Band gap and lattice parameter c: crystals of space group Pmn2_1 that contain nitrogen

This table holds calculated band gap and lattice parameter c for 11 crystals of space group Pmn2_1 that contain nitrogen. The method is PBEsol, and the program is VASP.

```json
[
  {"crystal": "GaBSbN", "band gap (eV)": 0.0, "c (Å)": 5.70},
  {"crystal": "HfTaN", "band gap (eV)": 0.0, "c (Å)": 5.50},
  {"crystal": "GaBAsN", "band gap (eV)": 0.3, "c (Å)": 5.42},
  {"crystal": "Zn3MoN4", "band gap (eV)": 2.1, "c (Å)": 5.29},
  {"crystal": "InAlN2", "band gap (eV)": 1.0, "c (Å)": 5.29},
  {"crystal": "GaBPN", "band gap (eV)": 0.9, "c (Å)": 5.27},
  {"crystal": "ZrTiN", "band gap (eV)": 0.0, "c (Å)": 5.14},
  {"crystal": "TiSiN", "band gap (eV)": 0.0, "c (Å)": 5.09},
  {"crystal": "HfTi3N2", "band gap (eV)": 0.0, "c (Å)": 5.01},
  {"crystal": "HfMoN", "band gap (eV)": 0.0, "c (Å)": 4.87},
  {"crystal": "AlBN2", "band gap (eV)": 4.0, "c (Å)": 4.50}
]
```

The lattice parameter c ranges from 4.50 Å for AlBN2 up to 5.70 Å for GaBSbN. Knowing the band gap of a crystal in this table tells us little about its lattice parameter c.